We ran r2SCAN calculations in the unnamed plane-wave code for 14 crystals that contain nickel. The table gives the resulting formation energy and volume per atom for each of them.

```
crystal       structure  formation energy (eV/atom)  volume per atom (Å³)
NiCu3             P-6m2                       0.031                 11.14
InNiCu2           F-43m                      -0.009                 13.36
CoNiGe4            R-3m                      -0.081                 14.86
BaNiIr2             R3m                      -0.183                 22.56
BaZn2Ni             R3m                      -0.198                 22.49
Co2Ni2SiGe3          P1                      -0.247                 12.71
Co3Ni5Si3Ge5         Pm                      -0.288                 12.59
Ti5Ni3           P4/mmm                      -0.295                 14.24
AlGaNi2         Heusler                      -0.524                 11.80
NiIrSi2          Pmc2_1                      -0.608                 13.12
LaNiSi           I4_1md                      -0.736                 20.43
Al4Ni3Rh         P4/mmm                      -0.777                 12.16
Ti2NiPdSi2       P2_1/m                      -0.870                 13.82
NiF2           P4_2/mnm                      -2.256                 11.03
```

The highest formation energy belongs to NiCu3 and the lowest formation energy to NiF2, with 0.031 eV/atom and -2.256 eV/atom respectively. The volume per atom does not follow the formation energy in any obvious way here.